### A survey of birefringence, formation energy and volume per atom in crystals that contain magnesium

The table below lists the calculated birefringence, formation energy and volume per atom of 13 crystals that contain magnesium, obtained with PBE in the unnamed code. Not all of these crystals need be possible to make, and calculations of this kind cannot settle the question. Some exist only on paper.

| crystal | birefringence, extraordinary less ordinary index | formation energy (eV/atom) | volume per atom (Å³) |
|---|---|---|---|
| Mg3As2 (Pn-3m) | 0.0000 | -0.465 | 24.0 |
| Mg3P2 (Pn-3m) | 0.0000 | -0.505 | 21.9 |
| Mg2SiSnN4 (I-4) | 0.0935 | -0.693 | 12.5 |
| MgZn4S5 (R3m) | -0.0194 | -0.935 | 20.7 |
| Mg3ZnSe4 (P-43m) | 0.0000 | -1.108 | 26.1 |
| MgSe (rock salt) | 0.0000 | -1.241 | 20.9 |
| MgSe (P6_3mc) | 0.0051 | -1.255 | 26.9 |
| MgSe (wurtzite) | 0.0270 | -1.260 | 26.9 |
| MgS (P6_3mc) | 0.0060 | -1.434 | 23.1 |
| Mg2SnO4 (spinel) | 0.0000 | -2.224 | 11.6 |
| MgO (wurtzite) | 0.0272 | -2.616 | 12.2 |
| Sr2MgWO6 (I4/m) | 0.0144 | -2.753 | 12.7 |
| Ba3MgNb2O9 (P-3m1) | -0.0404 | -2.927 | 14.0 |

At one end of the range sits Mg2SiSnN4, with a birefringence of 0.0935. At the other end is Ba3MgNb2O9, with -0.0404. Within this table, the birefringence and the formation energy show no clear relation to each other. Compare MgSe (wurtzite) (birefringence 0.0270, formation energy -1.260 eV/atom) with MgO (birefringence 0.0272, formation energy -2.616 eV/atom): nearly equal in birefringence, yet clearly apart in formation energy.